For 8 crystals of four elements, the table gives minimum direct gaps. Everything in it was computed with PBE+D3(BJ) in GPAW. For the geometries, I used structures that had already been relaxed with PBE, a different method. The mean atomic mass is taken from the formula, not from any of the calculations.

```
crystal             mean atomic mass (u)  minimum direct gap (eV)
Li6BrClO2 (P4/mmm)                    19                      4.6
LaAl2BiO6 (R32)                       50                      2.8
Pb4BiSb3O14 (R-3m)                    74                      1.3
CsRb3ICl3 (Pm-3m)                     78                      4.4
KBiP2Se6 (P2_1)                       78                      1.9
CsBiP2Se6 (P2_1)                      88                      2.0
Cs2SnI3Br3 (Fmm2)                    112                      0.6
Cs2Pb2I3Cl3 (Pmmm)                   117                      1.3
```

At the top end for minimum direct gap is Li6BrClO2 with 4.6 eV. At the bottom is Cs2SnI3Br3 with 0.6 eV. There is a general tendency for the mean atomic mass to be lower where the minimum direct gap is larger, with some exceptions.

One exception is CsBiP2Se6 compared with Pb4BiSb3O14: the minimum direct gap of CsBiP2Se6 is larger (2.0 eV against 1.3 eV), but its mean atomic mass is higher, at 88 u against 74 u. The mean minimum direct gap is 3.4 eV among the 3 crystals that contain chlorine and 1.7 eV among the remaining ones. Calculations of this kind can't show whether all of these crystals can be made. A few of them exist only on paper so far.